Below are the shear modulus and bulk modulus of 17 crystals that contain gallium. They were calculated with PET-OMat-S. The program was UPET 0.3.1.

```
crystal              shear modulus (GPa)  bulk modulus (GPa)
Sc6GaInN8 (Immm)                   121.9              190.58
AlGaInN3 (Imm2)                     88.4              155.95
Ta4V6GaSi (P-3m1)                   70.4              182.96
Ga8P3N5 (P3m1)                      63.5              109.51
Ga5AsP4 (R3m)                       47.1               72.08
AlGa6As4P3 (R3m)                    42.0               66.47
Al2Ga2InAs2P3 (Cm)                  39.9               67.97
Ga3SbAsP (Imm2)                     35.1               56.97
Ga4InAs5 (R3m)                      33.0               55.76
Ti3Ga (Fm-3m)                       31.5              107.31
Al2GaTlBAs5 (R3m)                   31.1               62.82
Ga4Sb3As (P-43m)                    29.9               47.20
SrGaSi (Pmna)                       29.3               47.55
Al2Ga2P3Cl3 (C2)                    26.9               54.02
GaIn2Sb2As (Pmn2_1)                 23.1               42.61
Al2GaIn (Pm)                         9.3               50.15
GaBi3Br3 (Pm-3m)                     6.3               35.90
```

Sc6GaInN8 has the highest shear modulus in the table, at 121.9 GPa. GaBi3Br3 has the lowest, at 6.3 GPa. The table shows a tendency. The shear modulus mostly grows with the bulk modulus. Ti3Ga and AlGa6As4P3 go against this tendency. The bulk modulus of Ti3Ga is higher, at 107.31 GPa against 66.47 GPa. Yet its shear modulus is lower, at 31.5 GPa against 42.0 GPa. Of the crystals in the table, 3 contain nitrogen. For these, the shear modulus averages 91.3 GPa. For the rest, it averages 32.5 GPa.